## Results for point defects in crystals that contain nickel: outward shift of the neighbours, maximum shift of a host atom and defect formation energy

This table holds calculated values of outward shift of the neighbours, maximum shift of a host atom and defect formation energy for 8 point defects in crystals that contain nickel. The calculations used PBEsol and were run in the unnamed plane-wave code.

| crystal | crystal structure | defect | mean outward shift of neighbours (Å) | max. shift of a host atom (Å) | defect formation energy (eV) |
|---|---|---|---|---|---|
| CoNiSi4 | R-3m | Si-on-Ni antisite, cell of 24 atoms | 0.094 | 0.097 | 3.13 |
| CaAl2Ni3 | P6/mmm | Ca vacancy, cell of 35 atoms | 0.048 | 1.267 | 2.45 |
| TiCdNi | P-62m | Ti vacancy, cell of 26 atoms | -0.014 | 0.136 | 2.05 |
| Al5Co2Ni3 | Cmmm | Al-on-Ni antisite (site 1 of 2), cell of 40 atoms | 0.115 | 0.143 | 1.68 |
| AlNi | CsCl type | Al vacancy, cell of 31 atoms | -0.012 | 0.030 | 1.37 |
| Al4NiPt3 | R3 | Ni vacancy, cell of 31 atoms | -0.007 | 0.056 | 1.24 |
| NiPdGe | P4/nmm | Ni-on-Pd antisite, cell of 24 atoms | -0.022 | 0.078 | 0.76 |
| Al3Ni | Cmmm | Al vacancy (next to 8 Al and 4 Ni), cell of 47 atoms | -0.152 | 1.496 | 0.38 |

The defect formation energy and the outward shift of the neighbours tend to move together. Where the defect formation energy is higher, the outward shift of the neighbours is mostly larger too. Compare the Ca vacancy in CaAl2Ni3 and the Al-on-Ni antisite in Al5Co2Ni3: the defect formation energy is 2.45 eV for the Ca vacancy in CaAl2Ni3 and 1.68 eV for the Al-on-Ni antisite in Al5Co2Ni3, while the outward shift of the neighbours is 0.048 Å and 0.115 Å. Against the tendency, the outward shift of the neighbours of the Ca vacancy in CaAl2Ni3 is smaller. The comparison of the Ti vacancy in TiCdNi with the Ni vacancy in Al4NiPt3 gives one more exception. With 2.05 eV, the defect formation energy of the Ti vacancy in TiCdNi is higher than the 1.24 eV of the Ni vacancy in Al4NiPt3, but the outward shift of the neighbours of the Ti vacancy in TiCdNi is smaller, -0.014 Å against -0.007 Å. Defect energies are given for neutral defects, with atoms exchanged with the pure elements.